In this section we turn to 11 crystals that contain ruthenium, whose mean nearest-neighbour distance and density were calculated with LDA using VASP 6.6.1 and are set out in the table below. The mean atomic mass in the table is not a result of the calculations but follows directly from the chemical formula.

```
crystal	structure	mean nearest-neighbour distance (Å)	density (g/cm³)	mean atomic mass (u)
TaNbRu6	P4/mmm	2.710	13.0	110
SrRu2O6	P-31m	1.977	5.5	43
Ta3Ru5W2	P4/mmm	2.687	15.8	142
ScZrRu2	P4/mmm	2.750	8.8	85
VRuO4	P2_1/c	1.915	6.7	36
Ru2Ge3	P-4c2	2.387	9.4	84
RuP2	Pnnm	2.265	6.4	54
CeRu4P12	Im-3	2.357	6.0	54
PtRh2Ru3	P3m1	2.607	14.4	117
CoRuSi4	P4/mmm	2.307	5.6	45
AlRu3	Fm-3m	2.587	10.3	83
```

Comparing the mean nearest-neighbour distance with the mean atomic mass, one finds that the two mostly rise together, a larger mean nearest-neighbour distance going with a higher mean atomic mass in most of the table. The tendency does not hold everywhere. Compared with Ta3Ru5W2, ScZrRu2 has the larger mean nearest-neighbour distance (2.750 Å against 2.687 Å) but a mean atomic mass that is lower, 85 u against 142 u.